## Computed band gaps of selected crystals that contain oxygen

Calculations with AM05 in Quantum ESPRESSO were carried out for 9 crystals that contain oxygen, and the resulting band gaps are collected below. Structures relaxed previously with r2SCAN were used for these calculations. The mean atomic mass is not a result of the calculations but follows from the formula. Band gaps from AM05 usually fall below the measured values.

| crystal | structure | band gap (eV) | mean atomic mass (u) |
|---|---|---|---|
| TiO2 | I4_1/amd | 2.2 | 27 |
| BiVO4 | I4_1/amd | 2.6 | 54 |
| Al2SnPbO6 | P4/mmm | 0.0 | 48 |
| TaBi2SbO8 | Pmmm | 0.9 | 71 |
| Pb2Sb2O7 | Fd-3m | 0.0 | 70 |
| VSiO4 | I4_1md | 0.2 | 24 |
| SiGe3O8 | Cmmm | 2.3 | 31 |
| VCrO4 | Cmcm | 0.4 | 28 |
| La2O3 | P-3m1 | 3.9 | 65 |

A clear connection between the mean atomic mass and the band gap is not apparent in these data.